The table below lists the density and volume per atom of 10 crystals of space group P-4m2, calculated with PBEsol+D3(BJ) in GPAW. The column with the mean atomic mass is derived from the formula and not from any calculation.

| crystal | density (g/cm³) | volume per atom (Å³) | mean atomic mass (u) |
|---|---|---|---|
| MgCdTe2 | 5.031 | 32.3 | 97.98 |
| Zn2TeSe | 5.788 | 24.2 | 84.33 |
| In2AsP | 5.377 | 25.9 | 83.88 |
| GaSbP2 | 4.459 | 23.6 | 63.36 |
| GaAlAs2 | 4.574 | 22.4 | 61.64 |
| RbCaInP2 | 3.175 | 31.6 | 60.46 |
| GeSnC2 | 6.568 | 13.6 | 53.84 |
| Li2Zn2SbP | 4.804 | 17.1 | 49.56 |
| InBP2 | 4.565 | 17.1 | 46.89 |
| Mg2SeS | 2.814 | 23.6 | 39.91 |

The table shows a tendency for the volume per atom to be larger in crystals whose mean atomic mass is higher. One counterexample is GeSnC2, whose mean atomic mass of 53.84 u is higher than that of Mg2SeS (39.91 u). Its volume per atom of 13.6 Å³ is nevertheless smaller than the 23.6 Å³ found for Mg2SeS.

The volume per atom of GaAlAs2 is 22.4 Å³ and that of RbCaInP2 is 31.6 Å³, a clear difference, even though their mean atomic mass is nearly equal at 61.64 u and 60.46 u. Of all entries, MgCdTe2 shows the largest volume per atom and GeSnC2 the smallest, with values of 32.3 Å³ and 13.6 Å³.